**Calculated formation energy and density for crystals that contain lanthanum**

Below are the formation energy and density of 9 crystals that contain lanthanum. All values come from revPBE calculations run in GPAW.

```
crystal    structure  formation energy (eV/atom)  density (g/cm³)
LaAl3Cu         I4mm                     −0.4826             4.66
LaAl3Ni         I4mm                     −0.5544             4.68
LaYAl2O6         R32                     −3.0616             5.68
LaYO3           P3m1                     −3.2749             5.89
Ba2LaPO6       Fm-3m                     −2.4748             6.17
LaAl3Au         I4mm                     −0.6616             6.45
BaLaPbPO6      F-43m                     −2.0885             7.11
LaPb2PO6       Fm-3m                     −1.6978             8.09
LaPt5         P6/mmm                     −0.7455            15.98
```

No consistent trend links the formation energy to the density across these crystals. The largest and smallest values of formation energy are found for LaAl3Cu (−0.4826 eV/atom) and LaYO3 (−3.2749 eV/atom) respectively.